Crystals that contain tin: Debye temperature and mean nearest-neighbour distance

For 6 crystals that contain tin, we calculate the Debye temperature and mean nearest-neighbour distance with PW91, running the calculations in GPAW, and collect the results in the table below. We take the mean atomic mass straight from each formula rather than from the calculations.

```
crystal           structure  elastic Debye temperature (K)  mean atomic mass (u)  mean nearest-neighbour distance (Å)
BaSnO3     cubic perovskite                          489.2                 60.81                                2.257
BaCaSn2O6             Fm-3m                          525.5                 51.08                                2.226
SnS               rock salt                          284.9                 75.38                                2.916
SnSe              rock salt                          246.4                 98.84                                3.024
CaSnO3     cubic perovskite                          565.9                 41.36                                2.193
SnTe              rock salt                          216.8                123.16                                3.197
```

Ordered by Debye temperature, the crystals fall in exactly the reverse sequence of their order by mean nearest-neighbour distance, without a single exception. The highest Debye temperature belongs to CaSnO3 (565.9 K) and the lowest to SnTe (216.8 K).